Calculated shear modulus and elastic constant C13 of crystals of four elements

The table lists 9 crystals of four elements with their shear modulus and elastic constant C13, all calculated with rigid-ion Morse in LAMMPS.

| crystal | shear modulus (GPa) | C13 (GPa) |
|---|---|---|
| SrCaGe2O6 (P4/mmm) | 115.5 | 156.3 |
| Ba3Ti2SnO9 (P4/mmm) | 90.8 | 119.2 |
| Ba2ZrTiO6 (P4/mmm) | 96.0 | 104.0 |
| Sr3Ti2SnO9 (P-3m1) | 93.8 | 89.6 |
| TiNi2SnO6 (R3) | 77.5 | 88.2 |
| Ba4Zr3SnO12 (P4/mmm) | 101.8 | 86.7 |
| AlCuSn2O6 (R3) | 67.8 | 86.2 |
| Sr2Li2Mg2O5 (P-3m1) | 46.8 | 76.0 |
| Mg3ZnSi2O8 (P-3m1) | 47.0 | 67.3 |

Sorting by elastic constant C13 roughly sorts by shear modulus as well, in the same direction. One case against the tendency: Ba3Ti2SnO9 has an elastic constant C13 of 119.2 GPa and Ba4Zr3SnO12 one of 86.7 GPa, but the shear modulus of Ba3Ti2SnO9 (90.8 GPa) is lower than that of Ba4Zr3SnO12 (101.8 GPa).